## Maximum atomic spin moment and gap between filled and empty levels of point defects in crystals that contain oxygen from calculation

Calculations with the unnamed code at the DSH level yielded the maximum atomic spin moment and gap between filled and empty levels reported below for 6 point defects in crystals that contain oxygen. The geometries were taken from earlier relaxations performed with HSE06.

<table>
<tr><th>crystal</th><th>crystal structure</th><th>defect</th><th>max. spin moment of an atom (μB)</th><th>gap between filled and empty levels (eV)</th></tr>
<tr><td>Ca2VO3</td><td>C2/m</td><td>Ti-doped, cell of 48 atoms</td><td>2.5</td><td>2.701</td></tr>
<tr><td>PbTiO3</td><td>P4mm</td><td>Si-doped, cell of 30 atoms</td><td>0.6</td><td>1.321</td></tr>
<tr><td>HfO2</td><td>P4_2/nmc</td><td>V-doped, cell of 48 atoms</td><td>0.9</td><td>5.101</td></tr>
<tr><td>Si2N2O</td><td>Cmc2_1</td><td>Ir-doped, cell of 60 atoms</td><td>0.5</td><td>4.142</td></tr>
<tr><td>Ta2O5</td><td>C2/c</td><td>Na-doped, cell of 28 atoms</td><td>1.4</td><td>3.776</td></tr>
<tr><td>Ti4Bi2O11</td><td>C2/m</td><td>P-doped, cell of 34 atoms</td><td>0.3</td><td>1.789</td></tr>
</table>

No systematic connection between the gap between filled and empty levels and the maximum atomic spin moment is apparent in these data. Of all entries, V-doped HfO2 shows the largest gap between filled and empty levels, 5.101 eV, and Si-doped PbTiO3 the smallest, 1.321 eV.